The following table holds calculated values. It gives the density and volume per atom for 9 crystals of space group Pmma. The calculations used r2SCAN in VASP 6.6.1. The formula of each crystal gives its mean atomic mass. No calculation is involved in that value.

| crystal | mean atomic mass (u) | density (g/cm³) | volume per atom (Å³) |
|---|---|---|---|
| TaMoN2 | 76 | 12.2 | 10.37 |
| IrMoO5 | 53 | 7.6 | 11.52 |
| HfNi2Si | 81 | 10.1 | 13.36 |
| IrW | 188 | 20.9 | 14.95 |
| PdPt3SiGe | 132 | 14.5 | 15.12 |
| InCu3O2 | 56 | 6.0 | 15.50 |
| NbIr | 143 | 14.8 | 15.97 |
| MgZn | 45 | 4.3 | 17.20 |
| Si5Ge | 36 | 2.9 | 20.50 |

The density ranges from 2.9 g/cm³ for Si5Ge to 20.9 g/cm³ for IrW. As a rule, a higher mean atomic mass goes with a higher density in this table. Compare HfNi2Si with TaMoN2. The mean atomic mass is higher for HfNi2Si (81 u against 76 u). The density is lower for HfNi2Si (10.1 g/cm³ against 12.2 g/cm³). This runs against the tendency. HfNi2Si is less dense than TaMoN2, although its atoms are heavier. The reason is the space they occupy. The volume per atom of HfNi2Si is 13.36 Å³, against 10.37 Å³ for TaMoN2. Since density is mean atomic mass over volume per atom, this explains the difference. 3 crystals in the table contain iridium. Their mean density is 14.4 g/cm³. The mean for the other crystals is 8.3 g/cm³.